Calculated electron affinity, band gap and ionisation energy of 12 films with (110) faces. Method HSE06@PBE, program GPAW 26.7.0. The structures used had been relaxed with r2SCAN.

| crystal | crystal structure | film | electron affinity (eV) | band gap (eV) | ionisation energy (eV) |
|---|---|---|---|---|---|
| SrS(110) | rock salt | 12.7 Å | 1.697 | 3.1 | 4.834 |
| AlSb(110) | – | 9 Å, Sb at the surface | 3.813 | 1.4 | 5.189 |
| SiGe2Sn(110) | I-42d | 4.2 Å, H-capped | 2.722 | 2.6 | 5.283 |
| SrMgSe2(110) | P4/mmm | 5.9 Å | 3.001 | 2.3 | 5.343 |
| CsTlICl(110) | P4mm | 3.4 Å | 1.811 | 3.6 | 5.402 |
| GeSnSe2(110) | Cmc2_1 | 4.2 Å | 3.977 | 1.8 | 5.746 |
| CdSe(110) | zinc blende | 4.4 Å | 3.618 | 2.7 | 6.294 |
| ZnS(110) | zinc blende | 9.5 Å | 3.295 | 3.5 | 6.844 |
| BeS(110) | zinc blende | 20.7 Å | 3.217 | 3.8 | 7.064 |
| BN(110) | zinc blende | 11.5 Å | 3.609 | 4.0 | 7.568 |
| SiO2(110) | rutile | 11.9 Å | 3.253 | 6.1 | 9.328 |
| Rb2SiF6(110) | Fm-3m | 9.2 Å | 1.234 | 8.6 | 9.876 |

- Band gap ranges from 1.4 eV for AlSb(110) to 8.6 eV for Rb2SiF6(110).
- Crystals with a larger band gap mostly have a higher ionisation energy.
- For SrS(110) the band gap is larger than for GeSnSe2(110) (3.1 eV, 1.8 eV), but the ionisation energy is lower (4.834 eV, 5.746 eV).
- Crystals that contain silicon (3 of them) average 5.8 eV in band gap, against 2.9 eV for the others.